## Values of formation energy and maximum atomic spin moment calculated for crystals of four elements

The 10 crystals of four elements in the table were treated with PBE+U in VASP 6.6.1, and their formation energy and maximum atomic spin moment are given as calculated. Unlike the other columns, the mean atomic mass comes from the formula, not from the calculations.

```
crystal     structure  formation energy (eV/atom)  max. spin moment of an atom (μB)  mean atomic mass (u)
RbLi2CrO3        Cmcm                       -1.86                               3.0                  28.5
SrMn2Si2O8         P1                       -2.80                               3.9                  29.4
MgZr2MnO6          R3                       -3.32                               4.6                  35.8
Ba2MnMoO6       Fm-3m                       -2.69                               4.6                  52.2
Na2NiRe2O7       Cmcm                       -1.73                               1.7                  49.1
LuScFe2O6          P1                       -2.87                               4.3                  42.8
KCdFeF6          Imma                       -2.71                               4.4                  35.7
V4ZnCoO8          I-4                       -2.30                               2.7                  32.6
CaVSb2O6           R3                       -2.24                               1.0                  43.1
MnTlNiF6         Imma                       -2.50                               3.8                  48.0
```

Crystals with a larger maximum atomic spin moment tend to have a lower formation energy. The trend does not hold for Ba2MnMoO6 relative to LuScFe2O6. The maximum atomic spin moment is larger for Ba2MnMoO6 (4.6 μB) than for LuScFe2O6 (4.3 μB), while the formation energy is higher for Ba2MnMoO6 (-2.69 eV/atom) than for LuScFe2O6 (-2.87 eV/atom). Splitting the table into the 4 crystals that contain manganese and the rest gives a mean maximum atomic spin moment of 4.2 μB for the first group and 2.9 μB for the second.